## Gallium-doped crystals compared by maximum gap near the Fermi level and distance to the site's neighbours

This table covers 11 gallium-doped crystals and gives maximum gap near the Fermi level and distance to the site's neighbours for each. The values come from r2SCAN calculations run in VASP.

\begin{tabular}{lrrrr}
\hline
crystal & crystal structure & defect & max. gap near the Fermi level (eV) & mean distance to neighbours (Å) \\
\hline
BaAl2Sb2O7 & R32 & Ga-doped, cell of 48 atoms & 3.73 & 1.84 \\
SiC2N4 & Pn-3m & Ga-doped, cell of 56 atoms & 4.63 & 1.85 \\
AlAgO2 & P6\_3/mmc & Ga-doped, cell of 32 atoms & 1.80 & 1.98 \\
Mg2SiSnO6 & R3 & Ga-doped, cell of 40 atoms & 4.48 & 2.01 \\
Si4GeSnC4 & I-4 & Ga-doped, cell of 40 atoms & 0.90 & 2.29 \\
CdSnP2 & I-42d & Ga-doped, cell of 40 atoms & 0.86 & 2.38 \\
SiGe3 & R3m & Ga-doped, cell of 28 atoms & 0.54 & 2.41 \\
Cu2ZnSnSe4 & I-4 & Ga-doped, cell of 32 atoms & 0.25 & 2.44 \\
CdSe & zinc blende & Ga-doped, cell of 32 atoms & 0.92 & 2.48 \\
MgSnAs2 & I-42d & Ga-doped, cell of 32 atoms & 0.59 & 2.50 \\
AgInTe2 & P-4m2 & Ga-doped, cell of 32 atoms & 0.22 & 2.67 \\
\hline
\end{tabular}

- Where the distance to the site's neighbours is larger, the maximum gap near the Fermi level is mostly smaller.
- Ga-doped CdSe and Ga-doped CdSnP2 go against this. Ga-doped CdSe has the larger distance to the site's neighbours (2.48 Å against 2.38 Å) but the larger maximum gap near the Fermi level (0.92 eV against 0.86 eV).
- The 3 crystals that contain oxygen have a mean maximum gap near the Fermi level of 3.34 eV. The others average 1.11 eV.